Point defects in crystals that contain oxygen and their calculated maximum gap near the Fermi level, change in volume per atom and distance to the site's neighbours

Calculations with PBEsol in VASP yielded the maximum gap near the Fermi level, change in volume per atom and distance to the site's neighbours of 13 point defects in crystals that contain oxygen, which are listed below.

| crystal | crystal structure | defect | max. gap near the Fermi level (eV) | change in volume (%) | mean distance to neighbours (Å) |
|---|---|---|---|---|---|
| SiGeO4 | Cmmm | 25% N, +2% biaxial strain in the (001) plane | 1.228 | 2.3 | 1.88 |
| SiGeN2O | P2_1 | 25% F | 1.602 | 4.1 | 2.07 |
| Sc2ZnSnO6 | R3 | V-doped, cell of 40 atoms | 2.474 | −1.5 | 1.95 |
| ScAl3O6 | R3 | Ge-doped, cell of 40 atoms | 2.924 | 0.0 | 2.11 |
| BaTiO3 | P4mm | Ca-doped, cell of 40 atoms | 1.869 | −0.9 | 2.79 |
| Li8HfO6 | R-3 | 16.7% N | 3.809 | 2.9 | 2.11 |
| MgCr2O4 | I4_1/amd | Sb-doped, cell of 28 atoms | 0.735 | 4.5 | 2.12 |
| LiTaO3 | Cmcm | Sn-doped, cell of 30 atoms | 2.893 | 0.7 | 2.04 |
| AlGaO3 | C2/m | 5.56% Cl | 2.709 | 6.3 | 2.43 |
| Sr2MgSO6 | Fm-3m | Ag-doped, cell of 40 atoms | 2.142 | 3.8 | 2.19 |
| BaCaGa4O8 | Imm2 | 12.5% Cl | 2.664 | 11.4 | 2.41 |
| Sr2TiO4 | I4/mmm | 2.78% Se | 1.615 | 2.3 | 2.52 |
| LaMg2TaO6 | R-3 | Sr-doped, cell of 40 atoms | 4.193 | 0.3 | 2.46 |

The change in volume per atom and the maximum gap near the Fermi level appear to be unrelated in this table. The change in volume per atom is largest for BaCaGa4O8 with 12.5% Cl (11.4 %) and smallest for V-doped Sc2ZnSnO6 (−1.5 %).